The table below lists the maximum atomic spin moment, defect formation energy and gap between filled and empty levels of 17 silicon vacancies in crystals that contain oxygen, all calculated with r2SCAN in VASP.

\begin{tabular}{lrrrrr}
\hline
crystal & crystal structure & defect & max. spin moment of an atom (μB) & defect formation energy (eV) & gap between filled and empty levels (eV) \\
\hline
Si3SnO8 & Immm & Si vacancy (site 1 of 2), cell of 47 atoms & 0.432 & 13.7 & 0.0 \\
SiGeO4 & P-42\_1m & Si vacancy, cell of 23 atoms & 0.571 & 15.2 & 0.0 \\
Si2GeSnO8 & Cmm2 & Si vacancy (site 2 of 2), cell of 23 atoms & 0.544 & 14.6 & 0.0 \\
MgZnSiO4 & Imma & Si vacancy, cell of 27 atoms & 0.424 & 12.4 & 0.0 \\
SnSiO4 & Cmmm & Si vacancy, cell of 23 atoms & 0.533 & 14.2 & 0.0 \\
ZrSi3O8 & Cmmm & Si vacancy (site 2 of 2), cell of 23 atoms & 0.655 & 12.8 & 0.0 \\
ZnSiO3 & R32 & Si vacancy, cell of 39 atoms & 0.420 & 11.9 & 0.0 \\
Si3GeO8 & Cmmm & Si vacancy (site 1 of 2), cell of 23 atoms & 0.495 & 15.0 & 0.0 \\
ZrHfSi2O8 & I-4m2 & Si vacancy (site 2 of 2), cell of 35 atoms & 0.759 & 15.9 & 0.1 \\
Th2SiGeO8 & I-4m2 & Si vacancy, cell of 47 atoms & 0.772 & 16.1 & 0.1 \\
SiGe3O8 & C2/m & Si vacancy, cell of 47 atoms & 0.631 & 15.6 & 0.3 \\
Zr3SiO8 & P-43m & Si vacancy, cell of 47 atoms & 0.685 & 14.6 & 0.4 \\
ScInSi2O7 & C2 & Si vacancy, cell of 32 atoms & 0.918 & 15.6 & 0.7 \\
YScSi2O7 & C2 & Si vacancy, cell of 32 atoms & 0.914 & 15.7 & 0.7 \\
YTaSi2O8 & I-4 & Si vacancy (site 1 of 2), cell of 23 atoms & 0.672 & 13.9 & 0.9 \\
Si2N2O & Cmc2\_1 & Si vacancy, cell of 29 atoms & 0.642 & 13.0 & 0.9 \\
SiO2 & I-42d & Si vacancy, cell of 23 atoms & 0.741 & 7.3 & 1.4 \\
\hline
\end{tabular}

On the whole, a larger maximum atomic spin moment goes along with a larger gap between filled and empty levels in this set. This does not hold for the Si vacancy in Th2SiGeO8 and the Si vacancy in Si2N2O: the maximum atomic spin moment of the Si vacancy in Th2SiGeO8 is larger (0.772 μB compared with 0.642 μB), but its gap between filled and empty levels is smaller, 0.1 eV against 0.9 eV. A further case that does not fit is the Si vacancy in ScInSi2O7 compared with the Si vacancy in SiO2: even with the larger maximum atomic spin moment of the two, 0.918 μB against 0.741 μB, the Si vacancy in ScInSi2O7 shows a smaller gap between filled and empty levels of 0.7 eV, while the Si vacancy in SiO2 sits at 1.4 eV. The mean maximum atomic spin moment is 0.503 μB over the 3 crystals that contain tin and 0.664 μB over the others.